# Maximum atomic spin moments results for crystals that contain nickel

Calculations with optB88-vdW in VASP 6.6.1 were carried out for 10 crystals that contain nickel. The table lists the resulting maximum atomic spin moments. The crystal structures had been relaxed with PBE beforehand. The mean atomic mass listed was obtained from the formula of each crystal.

```
crystal     structure  max. spin moment of an atom (μB)  mean atomic mass (u)
Ti2MnNiO6          R3                             4.301                  30.5
Mn2NiO3         P-3m1                             4.223                  36.1
FeNiF4           Cmmm                             3.689                  31.8
Cr2NiO3         P-3m1                             3.001                  35.1
MnNiGe           Pnma                             2.974                  62.1
Co6Ni5Rh         P3m1                             1.652                  62.5
Zn2NiO3         P-3m1                             1.520                  39.6
La2AlNiO6        C2/m                             0.751                  45.9
Ba2LaNi3O7       Pmmm                             0.616                  54.0
HfCoNi           Imma                             0.000                  98.7
```

The upper end of the maximum atomic spin moment range was 4.301 μB, for Ti2MnNiO6. The lower end was 0.000 μB, for HfCoNi. As a rule, where the maximum atomic spin moment was larger, the mean atomic mass was lower. The trend did not hold for MnNiGe compared with Zn2NiO3. Although MnNiGe had the larger maximum atomic spin moment (2.974 μB versus 1.520 μB), its mean atomic mass (62.1 u) was higher than that of Zn2NiO3 (39.6 u). A mean maximum atomic spin moment of 3.833 μB was found for the 3 crystals that contain manganese, compared with 1.604 μB for the remainder.